Using SevenNet 0.13.0 at the SevenNet-l3i5 level, I obtained the Young's modulus, mean nearest-neighbour distance and Debye temperature for 17 crystals that contain lanthanum, as tabulated below.

| crystal | structure | Young's modulus (GPa) | mean nearest-neighbour distance (Å) | elastic Debye temperature (K) |
|---|---|---|---|---|
| La2YAl3O9 | P-3m1 | 250 | 2.041 | 601 |
| KLaZr2O6 | P4/mmm | 199 | 2.250 | 524 |
| LaYAl2O6 | P2_1/c | 131 | 1.866 | 461 |
| NaLaHf2O6 | P4/mmm | 209 | 2.209 | 457 |
| LaYSi2O7 | C2/m | 104 | 1.769 | 418 |
| La2MnSiO6 | P-1 | 122 | 1.976 | 389 |
| La3AlO6 | R32 | 113 | 2.148 | 364 |
| LaScTa2O8 | Cm | 105 | 1.993 | 339 |
| LaTaN2F2 | Cmc2_1 | 85 | 2.100 | 289 |
| LaAlGe | I4_1md | 90 | 2.756 | 288 |
| LaSeO | Cmce | 84 | 2.420 | 275 |
| La2TeSO2 | C2/m | 79 | 2.427 | 266 |
| LaScAu2O4 | C2/m | 70 | 2.096 | 235 |
| LaSe | rock salt | 76 | 3.052 | 232 |
| La4Te3N2 | Pnnm | 58 | 2.688 | 208 |
| La2YAu3O6 | C2/m | 56 | 2.120 | 203 |
| La3SnO | Pm-3m | 46 | 2.744 | 174 |

In terms of Debye temperature, La2YAl3O9 (601 K) and La3SnO (174 K) mark the two ends of the set. I observe a tendency for the Young's modulus to increase along with the Debye temperature, with some exceptions. Compare LaYSi2O7 and La3AlO6. The Debye temperature of LaYSi2O7 is higher (418 K against 364 K), but its Young's modulus is lower (104 GPa against 113 GPa), contrary to the tendency. The calculations say nothing about whether each of these crystals can be produced, and some have so far only been described on paper.